We calculated substitution energy and distance to the site's neighbours for 10 germanium-doped crystals with r2SCAN+D3(BJ). The unnamed code was used for all runs. The results are listed below.

```
crystal,crystal structure,defect,substitution energy (eV),mean distance to neighbours (Å)
InBi3Se6,Cm,"Ge-doped, cell of 30 atoms",0.93,2.8527
Al4CuPt,R-3m,"Ge-doped, cell of 24 atoms",0.63,2.5063
BaSi2,P4_332,"Ge-doped, cell of 48 atoms",-0.19,2.5048
ZnSnP2,P-4m2,"Ge-doped, cell of 32 atoms",1.43,2.4964
ZnS,P6_3mc,"Ge-doped, cell of 48 atoms",4.63,2.4322
LiTaO3,R3c,"Ge-doped, cell of 40 atoms",9.85,2.2717
AlInO3,P6_3/mmc,"Ge-doped, cell of 30 atoms",5.73,1.9174
LiNbO3,R3c,"Ge-doped, cell of 40 atoms",6.77,1.9085
GaAgBrN,R3m,"Ge-doped, cell of 28 atoms",1.59,1.9038
AsPO4,Pnma,"Ge-doped, cell of 48 atoms",4.63,1.7458
```

- The substitution energy and the distance to the site's neighbours tend to move in opposite directions in this table.
- An exception: Ge-doped LiTaO3 has a higher substitution energy than Ge-doped AsPO4 (9.85 eV against 4.63 eV), yet its distance to the site's neighbours of 2.2717 Å is larger than the 1.7458 Å of Ge-doped AsPO4.
- Ge-doped InBi3Se6 and Ge-doped BaSi2 also break the trend. The substitution energy is higher for Ge-doped InBi3Se6: 0.93 eV against -0.19 eV. The distance to the site's neighbours of Ge-doped InBi3Se6 is nevertheless larger than that of Ge-doped BaSi2, at 2.8527 Å against 2.5048 Å.

Only neutral defects are considered. The reference for exchanged atoms is the pure elements.